Calculation record: surface energy and ionisation energy of films that contain hydrogen

The table lists the calculated surface energy and ionisation energy of 14 films that contain hydrogen. All values were obtained with PBEsol in Quantum ESPRESSO.

| crystal | crystal structure | film | surface energy (J/m²) | ionisation energy (eV) |
|---|---|---|---|---|
| NaBH4(001) | P4_2/nmc | 8.7 Å | 0.16 | 6.7 |
| LiHC2O2(010) | P-1 | 14.1 Å | 0.29 | 6.3 |
| Na2HCl(11-20) | R-3m | 3.7 Å | 0.28 | 4.8 |
| BaAlAgH6(110) | F-43m | 5.4 Å | 0.33 | 4.7 |
| Na4H3F(110) | P4/mmm | 7.1 Å | 0.24 | 4.2 |
| BaH2(010) | Pnma | 4.1 Å | 0.46 | 4.1 |
| NaH(001) | rock salt | 7.2 Å | 0.23 | 4.1 |
| La4H3N3(100) | P2/m | 12.0 Å | 0.71 | 4.0 |
| Ca2OsH6(111) | Fm-3m | 4.1 Å | 0.59 | 3.8 |
| BaAlSiH(11-20) | P3m1 | 8.6 Å | 0.93 | 3.7 |
| RbH(110) | rock salt | 16.8 Å | 0.27 | 3.2 |
| YZrHCl(11-20) | R3m | 7.0 Å | 0.76 | 2.9 |
| CaH2(110) | fluorite | 22.8 Å | 0.64 | 2.6 |
| Ca2HN(10-10) | P-3m1 | 15.0 Å | 0.87 | 2.0 |

NaBH4(001) shows the highest ionisation energy in the table, 6.7 eV. The lowest ionisation energy, 2.0 eV, belongs to Ca2HN(10-10). As a tendency, the crystals with the higher surface energies have the lower ionisation energies. Compared with NaH(001), LiHC2O2(010) has a higher surface energy (0.29 J/m² against 0.23 J/m²) but an ionisation energy that is higher (6.3 eV against 4.1 eV). This pair runs against the tendency. Averaged over the 3 crystals that contain calcium, the ionisation energy is 2.8 eV. For the remaining crystals it is 4.4 eV.